Debye temperature, minimum optical phonon frequency and density for a set of crystals that contain sulfur

We calculated Debye temperature, minimum optical phonon frequency and density for 10 crystals that contain sulfur. The method was PET-OMat-S, and the program was UPET 0.3.1.

```
crystal     structure  elastic Debye temperature (K)  min. optical phonon at Γ (cm⁻¹)  density (g/cm³)
HfAu2S3            Cc                             90                            16.93             6.32
Ag3BiS3           R3c                            127                            17.74             6.31
ZnCdHg4S6          Cm                            195                            26.35             6.34
Nb2Pd3S8         Pbam                            224                            27.29             4.51
Zn2HgSe2S       I-4m2                            231                            32.90             5.87
Mn2TeS           P3m1                            172                            41.12             4.20
Hf4TeSe2S5         Cm                            226                            45.41             6.38
MgHgS2          P-4m2                            219                            54.02             4.82
MgSnS2         P4/mmm                            343                            54.38             3.93
FeNi3S8           R-3                            506                           138.68             4.71
```

The Debye temperature ranges from 90 K for HfAu2S3 to 506 K for FeNi3S8. As a tendency, a higher minimum optical phonon frequency goes with a higher Debye temperature. The tendency does not hold for MgHgS2 and Zn2HgSe2S. MgHgS2 has a higher minimum optical phonon frequency (54.02 cm⁻¹ vs. 32.90 cm⁻¹). Its Debye temperature is nonetheless lower (219 K vs. 231 K).